This table holds calculated substitution energy, change in volume per atom and distance to the site's neighbours for 7 point defects in crystals that contain indium. The method was PBEsol, and the program VASP.

<table>
<tr><th>crystal</th><th>crystal structure</th><th>defect</th><th>substitution energy (eV)</th><th>change in volume (%)</th><th>mean distance to neighbours (Å)</th></tr>
<tr><td>GaIn5As5P</td><td>P3m1</td><td>S-doped, cell of 36 atoms</td><td>−0.303</td><td>0.2</td><td>2.6327</td></tr>
<tr><td>InB2AsP2</td><td>I-4m2</td><td>C-doped, cell of 30 atoms</td><td>1.369</td><td>−3.5</td><td>1.6359</td></tr>
<tr><td>Al2GaInO6</td><td>Cm</td><td>Ge-doped, cell of 30 atoms</td><td>4.833</td><td>2.4</td><td>2.0602</td></tr>
<tr><td>In3SbAs2</td><td>Cm</td><td>Mg-doped, cell of 24 atoms</td><td>−0.054</td><td>−0.7</td><td>2.6844</td></tr>
<tr><td>Al2In4PN5</td><td>Cm</td><td>Ge-doped, cell of 24 atoms</td><td>2.645</td><td>1.3</td><td>1.9683</td></tr>
<tr><td>Al2InN3</td><td>P3m1</td><td>Ga-doped, cell of 36 atoms</td><td>1.719</td><td>0.4</td><td>1.9833</td></tr>
<tr><td>Sc3InN4</td><td>Pmmm</td><td>Al-doped, cell of 32 atoms</td><td>−2.592</td><td>−2.2</td><td>2.1560</td></tr>
</table>

In general, the change in volume per atom is larger where the substitution energy is higher. Against the tendency, C-doped InB2AsP2 shows a higher substitution energy than S-doped GaIn5As5P (1.369 eV against −0.303 eV) together with a smaller change in volume per atom (−3.5 % against 0.2 %). For the 3 entries that contain aluminium, the mean change in volume per atom comes to 1.4 %. The rest of the table averages −1.6 %. The change in volume per atom ranges from −3.5 % for C-doped InB2AsP2 to 2.4 % for Ge-doped Al2GaInO6.

The defects considered carry no charge, and the pure elements serve as the reference for added or removed atoms.